### Crystals that contain germanium, calculated volume per atom and density

GPAW calculations with PBE provided the volume per atom and density of the 17 crystals that contain germanium in the table.

| crystal | structure | volume per atom (Å³) | density (g/cm³) |
|---|---|---|---|
| Ni3Si2Ge | Pmm2 | 12.31 | 6.9 |
| Si3GeO8 | C2 | 15.22 | 2.6 |
| HfTi3Si6Ge2 | P2 | 15.24 | 5.8 |
| Li18Si5Ge3 | P3m1 | 15.35 | 2.0 |
| SiGeCSO | Cc | 17.35 | 3.1 |
| LaPd2Ge2 | I4/mmm | 19.82 | 8.3 |
| Ga3InGe2S8 | C222 | 19.92 | 4.3 |
| Ca3Si5Ge | R3 | 22.01 | 2.8 |
| SiGe | zinc blende | 22.10 | 3.8 |
| NaGe2BiP4 | I-4 | 24.11 | 4.3 |
| Ge13Sn | Cm | 24.76 | 5.1 |
| GePbSeS | P4/mmm | 25.41 | 6.4 |
| Si3GeSn2 | Imm2 | 25.78 | 4.2 |
| Ca2InGe | Fmmm | 26.08 | 4.3 |
| Ge6SnPb | Pm | 27.69 | 5.7 |
| Sc2GeTe4 | Cmme | 29.22 | 5.5 |
| GeSn | P-6m2 | 29.85 | 5.3 |

The density is highest for LaPd2Ge2, at 8.3 g/cm³, and lowest for Li18Si5Ge3, at 2.0 g/cm³. The density does not vary in any consistent way with the volume per atom among these crystals. Mean atomic mass in u, divided by volume per atom in Å³ and multiplied by 1.6605, gives the density in g/cm³. For the 8 crystals that contain silicon, the density averages 3.9 g/cm³. The remaining crystals average 5.5 g/cm³. HfTi3Si6Ge2 and Li18Si5Ge3 have nearly the same volume per atom (15.24 Å³ and 15.35 Å³) but clearly different values of density (5.8 g/cm³ and 2.0 g/cm³).

Such results leave open whether every crystal listed can be synthesized. Several are hypothetical structures.